# Crystals of four elements: elastic constant C33, elastic constant C11 and minimum optical phonon frequency

Below are 6 crystals of four elements. For each, elastic constant C33, elastic constant C11 and minimum optical phonon frequency were calculated with PET-OMat-S, using UPET 0.3.1.

| crystal | structure | C33 (GPa) | C11 (GPa) | min. optical phonon at Γ (cm⁻¹) |
|---|---|---|---|---|
| Cs4MnNi3F12 | R-3m | 99 | 76.9 | 59 |
| CdCuGe2P4 | I-4 | 94 | 98.3 | 77 |
| Y2MnFeO6 | P-6m2 | 231 | 230.7 | 79 |
| FeCoNi3Pt3 | P-4m2 | 265 | 245.8 | 86 |
| TiAlNiRu | P4mm | 309 | 289.2 | 165 |
| Cr2WMoN2 | P4mm | 533 | 471.8 | 120 |

Where the elastic constant C11 is higher, the minimum optical phonon frequency is mostly higher too. Compare Cr2WMoN2 and TiAlNiRu. For Cr2WMoN2, the elastic constant C11 is 471.8 GPa, for TiAlNiRu it is 289.2 GPa. So the elastic constant C11 of Cr2WMoN2 is higher. But the minimum optical phonon frequency of Cr2WMoN2, 120 cm⁻¹, is lower than that of TiAlNiRu, 165 cm⁻¹. TiAlNiRu has the highest minimum optical phonon frequency in the table, 165 cm⁻¹. The lowest minimum optical phonon frequency belongs to Cs4MnNi3F12, with 59 cm⁻¹.